# Computed densities of states near the Fermi level in crystals of three elements

For 11 crystals of three elements I calculated the densities of states near the Fermi level with r2SCAN, using the unnamed plane-wave code, and the following table sets out the results. Before these calculations, the structures had been relaxed with another method, namely PBEsol. One column differs from the others: the mean atomic mass is given by the formula, not by the calculations.

| crystal | structure | DOS within 0.2 eV of the Fermi level (states/eV per atom) | mean atomic mass (u) |
|---|---|---|---|
| TaWMo | Fmm2 | 0.450 | 153.6 |
| NiPtMo | Imm2 | 0.625 | 116.6 |
| Pd6SiGe2 | P-6 | 0.199 | 90.2 |
| Fe2Mo2N | P4/mmm | 0.830 | 63.5 |
| Co6SiGe2 | P-6 | 0.767 | 58.5 |
| NaTiSe2 | R-3m | 0.316 | 57.2 |
| Al2CuAg | Pmm2 | 0.223 | 56.3 |
| VWO4 | Cmmm | 0.247 | 49.8 |
| SrRuO3 | Imma | 0.245 | 47.3 |
| K2Al3Ga3 | R3m | 0.240 | 46.0 |
| CoNiB | Ima2 | 0.733 | 42.8 |

- The density of states near the Fermi level ranges from 0.199 states/eV per atom for Pd6SiGe2 up to 0.830 states/eV per atom for Fe2Mo2N.
- A plot of density of states near the Fermi level against mean atomic mass for these crystals would show no clear trend.
- Of the crystals in the table, 3 contain molybdenum. Their mean density of states near the Fermi level is 0.635 states/eV per atom, against 0.371 states/eV per atom for the remaining ones.